The table that follows reports the formation energy, density and mean nearest-neighbour distance of 18 crystals that contain titanium, each calculated with r2SCAN in VASP 6.6.1.

| crystal | structure | formation energy (eV/atom) | density (g/cm³) | mean nearest-neighbour distance (Å) |
|---|---|---|---|---|
| BaTiO3 | R3m | -3.42 | 5.9 | 2.0656 |
| Zr2TiNb3 | P-6m2 | 0.20 | 7.3 | 2.7937 |
| Ti3TaMn4 | Fmmm | -0.08 | 8.5 | 2.5791 |
| Ti2VMoN2 | Imm2 | -1.06 | 6.3 | 2.0085 |
| TiInN2 | P4/mmm | -0.65 | 7.0 | 2.2175 |
| TiTaWC3 | I4mm | -0.59 | 11.7 | 2.1356 |
| TiPtSi4 | Amm2 | -0.14 | 6.9 | 2.5589 |
| TiNb2CoCu6 | P4mm | 0.05 | 8.5 | 2.4958 |
| BaSrTiNbO6 | F-43m | -3.33 | 5.9 | 2.1693 |
| HfTi2VO8 | P-4m2 | -3.28 | 5.3 | 1.9534 |
| TiSnSe4 | Imma | -0.80 | 5.3 | 2.6061 |
| Ti3W2Si3 | P6_3/mcm | -0.59 | 8.2 | 2.5459 |
| TiMo | Cmmm | -0.07 | 7.5 | 2.6642 |
| HfTi5C2N2 | C2 | -1.21 | 6.5 | 2.1123 |
| TiTa3C4 | C2/m | -0.85 | 12.1 | 2.2005 |
| Ca2TiSnO6 | P4/mmm | -2.89 | 4.6 | 2.1019 |
| Hf2TiNbN4 | I-4m2 | -1.78 | 10.6 | 2.1949 |
| ZrTi3B8 | P6/mmm | -1.07 | 4.9 | 1.9662 |

The mean nearest-neighbour distance and the formation energy largely move together, so a larger mean nearest-neighbour distance mostly comes with a higher formation energy. An exception is BaSrTiNbO6: its mean nearest-neighbour distance is larger than that of Ti2VMoN2 (2.1693 Å against 2.0085 Å), yet its formation energy is lower (-3.33 eV/atom against -1.06 eV/atom). BaSrTiNbO6 and TiTa3C4 have nearly the same mean nearest-neighbour distance (2.1693 Å and 2.2005 Å), but their formation energy differs clearly, at -3.33 eV/atom and -0.85 eV/atom.